## Crystals of space group P31m: band gap, density and volume per atom

Below are 15 crystals of space group P31m with their band gap, density and volume per atom. Each value was calculated in the unnamed plane-wave code with PBE.

| crystal | band gap (eV) | density (g/cm³) | volume per atom (Å³) |
|---|---|---|---|
| SbP3 | 2.3 | 2.04 | 43.80 |
| B5C2 | 0.0 | 2.18 | 8.48 |
| Zn5BeSe6 | 1.6 | 5.00 | 22.41 |
| Al5BAs6 | 1.2 | 3.80 | 21.67 |
| Al5InAs6 | 1.4 | 3.97 | 24.36 |
| AlGa5As6 | 0.4 | 4.83 | 23.66 |
| YAl5N6 | 3.3 | 3.65 | 11.69 |
| Mg2ZnS3 | 2.8 | 2.63 | 22.13 |
| AlGa5P6 | 1.4 | 3.72 | 20.87 |
| Zn2BeSe3 | 1.9 | 4.88 | 21.34 |
| Zn4O | 0.0 | 4.73 | 19.50 |
| MgZn5S6 | 2.2 | 3.64 | 20.66 |
| Nb2PdSe5 | 0.7 | 3.93 | 36.25 |
| AlB2P3 | 1.0 | 2.68 | 14.62 |
| Zn5CdS6 | 1.8 | 4.15 | 21.05 |

Knowing the density of a crystal here does not help predict its band gap. Mg2ZnS3 and AlB2P3 are close in density, with 2.63 g/cm³ and 2.68 g/cm³. Still, their values of band gap are far apart, 2.8 eV and 1.0 eV. Of the crystals listed, 3 contain sulfur. On average their band gap is 2.3 eV. The other crystals average 1.3 eV.